The density and mean nearest-neighbour distance shown in the table for 14 crystals of space group R-3m are not measured but computed, using MACE-MPA-0 as implemented in MACE 0.3.16. Unlike the other columns, the mean atomic mass is not computed from the calculations. It is fixed by the formula alone.

```
crystal     density (g/cm³)  mean nearest-neighbour distance (Å)  mean atomic mass (u)
NiAu                 14.387                                 2.70                   128
WMoN2                12.117                                 2.20                    77
HfTa2Nb2C5           11.350                                 2.25                    79
Ni3Pb2Se2             9.162                                 2.48                   107
Ni2Cu3                8.921                                 2.53                    62
Fe3Pd                 8.622                                 2.57                    68
EuMnO2                7.038                                 2.38                    60
ZnCoO2                6.363                                 2.17                    39
YTlS2                 5.569                                 2.89                    89
CoNiSi4               4.845                                 2.32                    38
LiCoO2                4.780                                 2.00                    24
CaLi4CdSn2            4.203                                 2.87                    52
Sr2SO                 4.177                                 2.76                    56
KTiS2                 2.992                                 2.66                    38
```

On the whole, the density and the mean atomic mass rise together: where the density is higher, the mean atomic mass is mostly higher too, with some exceptions. A counterexample is provided by Ni2Cu3, whose density of 8.921 g/cm³ is higher than the 5.569 g/cm³ of YTlS2, while its mean atomic mass (62 u) is nevertheless lower than the 89 u of YTlS2. YTlS2 is the less dense of the two even though its atoms are heavier. The reason is that they take up more room, with a volume per atom of 26.64 Å³ against 11.47 Å³ for Ni2Cu3. Since density is the mean atomic mass divided by the volume per atom, the extra volume more than cancels the extra mass. The same reversal appears when CoNiSi4 is compared with Sr2SO. The density of CoNiSi4, 4.845 g/cm³, is higher than that of Sr2SO, 4.177 g/cm³, whereas the mean atomic mass of CoNiSi4 is lower, at 38 u against 56 u. Although the atoms of Sr2SO are heavier than those of CoNiSi4, Sr2SO has the lower density. What decides the matter is the volume per atom, which is 22.19 Å³ for Sr2SO and 13.14 Å³ for CoNiSi4. Because density is the mean atomic mass divided by this volume, the roomier arrangement wins out. If we separate out the 3 crystals that contain sulfur, their mean density is 4.246 g/cm³, while the others average 8.344 g/cm³. The density ranges from 2.992 g/cm³ for KTiS2 up to 14.387 g/cm³ for NiAu, so these two crystals mark the lowest and the highest density in the table.